Calculated maximum gap near the Fermi level, maximum atomic spin moment and outward shift of the neighbours for point defects in crystals that contain aluminium

Below you find the maximum gap near the Fermi level, maximum atomic spin moment and outward shift of the neighbours for 11 point defects in crystals that contain aluminium. The numbers are calculated values. We used PBE in GPAW 26.7.0.

```
crystal	crystal structure	defect	max. gap near the Fermi level (eV)	max. spin moment of an atom (μB)	mean outward shift of neighbours (Å)
Al2PN	R3m	P vacancy, cell of 27 atoms	0.377	0.121	-0.23
Al4SbP3	R3m	Al vacancy (site 4 of 4), cell of 31 atoms	0.446	0.190	-0.06
AlAs	zinc blende	Al-on-As antisite, cell of 54 atoms	0.520	0.190	0.09
Al4As3P	Pmm2	P vacancy, cell of 31 atoms	0.700	0.079	-0.20
AlB2N3	Cm	N vacancy (next to 2 B), cell of 29 atoms	0.719	0.067	0.14
Al3As2P	Imm2	As vacancy, cell of 29 atoms	0.760	0.059	-0.23
AlGaS3	C2/m	Ga vacancy, cell of 29 atoms	0.854	0.265	-0.06
Li2AlGaTe4	I-4	Al vacancy, cell of 31 atoms	1.074	0.186	-0.31
AlB5N6	P31m	N vacancy (site 1 of 3), cell of 35 atoms	2.203	0.118	0.10
NaAlO2	R-3m	Na-on-Al antisite, +1.2% biaxial strain in the (0001) plane, cell of 28 atoms	4.612	0.141	0.22
AlF3	Cmcm	F vacancy (site 2 of 4), cell of 23 atoms	4.805	0.097	-0.03
```

Sort the crystals by the maximum gap near the Fermi level, and the maximum atomic spin moment shows no clear pattern. The largest maximum atomic spin moment belongs to the Ga vacancy in AlGaS3 (0.265 μB). The smallest maximum atomic spin moment belongs to the As vacancy in Al3As2P (0.059 μB).